The table lists volume per atom, formation energy, minimum optical phonon frequency and maximum zone-centre phonon frequency without LO shift for 11 crystals of space group Pm. All values were calculated with PET-OMat-S+D3(BJ) in UPET 0.3.1.

\begin{tabular}{lrrrr}
\hline
crystal & volume per atom (Å³) & formation energy (eV/atom) & min. optical phonon at Γ (cm⁻¹) & max. phonon at Γ, no LO shift (cm⁻¹) \\
\hline
TaReS4 & 17.82 & -0.9825 & 127.25 & 415.38 \\
HfSn3Se4S4 & 24.06 & -0.6931 & 37.35 & 309.83 \\
Zn4Te2SeS & 24.58 & -0.5227 & 24.43 & 292.63 \\
SiSnSe2S2 & 22.25 & -0.4275 & 91.70 & 424.30 \\
HgPb3SeS3 & 31.43 & -0.3781 & -25.42 & 243.97 \\
CdCu4HgSi2Se8 & 22.17 & -0.2851 & 24.01 & 408.23 \\
Ga4SbAsP2 & 22.94 & -0.2411 & 37.18 & 348.61 \\
In8As5P3 & 27.42 & -0.1678 & 34.31 & 313.53 \\
Sb4Te4SeS & 29.44 & -0.1658 & 43.02 & 205.41 \\
Al2InBAs4 & 21.45 & -0.1131 & 58.54 & 563.83 \\
B3As3N8 & 9.80 & 0.0587 & -85.84 & 1230.00 \\
\hline
\end{tabular}

- 31.43 Å³ for HgPb3SeS3 is the largest volume per atom listed. The smallest is 9.80 Å³, for B3As3N8.
- As a rule, where the volume per atom is larger, the maximum zone-centre phonon frequency without LO shift is lower.
- The tendency does not always hold. For SiSnSe2S2, the volume per atom is larger than for TaReS4 (22.25 Å³ against 17.82 Å³), and still its maximum zone-centre phonon frequency without LO shift is higher (424.30 cm⁻¹ against 415.38 cm⁻¹).
- Mean volume per atom: 25.66 Å³ for the 6 crystals that contain selenium, 19.89 Å³ for the others.

Any negative value among the phonon frequencies stands for an imaginary frequency. The structure is then not stable in this form.